For 6 crystals of space group Pnma that contain arsenic, the lattice parameter c, band gap, net spin moment per atom and volume per atom were calculated with PBE, using the unnamed code, and the results are collected in the following table.

```json
[
  {"crystal": "LiFeAsO4", "c (Å)": 4.926, "band gap (eV)": 0.16, "net moment per atom (μB)": 0.571, "volume per atom (Å³)": 11.49},
  {"crystal": "LiMnAsO4", "c (Å)": 4.974, "band gap (eV)": 0.71, "net moment per atom (μB)": 0.714, "volume per atom (Å³)": 11.97},
  {"crystal": "NaMnAsO4", "c (Å)": 5.234, "band gap (eV)": 0.75, "net moment per atom (μB)": 0.714, "volume per atom (Å³)": 13.20},
  {"crystal": "CoAs", "c (Å)": 5.860, "band gap (eV)": 0.00, "net moment per atom (μB)": 0.130, "volume per atom (Å³)": 13.47},
  {"crystal": "MnCuAs", "c (Å)": 7.587, "band gap (eV)": 0.00, "net moment per atom (μB)": 1.203, "volume per atom (Å³)": 14.68},
  {"crystal": "CrAs", "c (Å)": 6.273, "band gap (eV)": 0.00, "net moment per atom (μB)": 1.214, "volume per atom (Å³)": 15.88}
]
```

The lattice parameter c of LiFeAsO4, 4.926 Å, lies close to that of LiMnAsO4, 4.974 Å. The band gap, however, is 0.16 eV for LiFeAsO4 and 0.71 eV for LiMnAsO4. A tendency can be seen in the table: a larger lattice parameter c mostly comes with a smaller band gap. Compare NaMnAsO4 with LiFeAsO4. The lattice parameter c is larger for NaMnAsO4 (5.234 Å, against 4.926 Å), while the band gap of NaMnAsO4 is larger (0.75 eV, against 0.16 eV). Band gaps calculated with PBE are usually smaller than measured ones.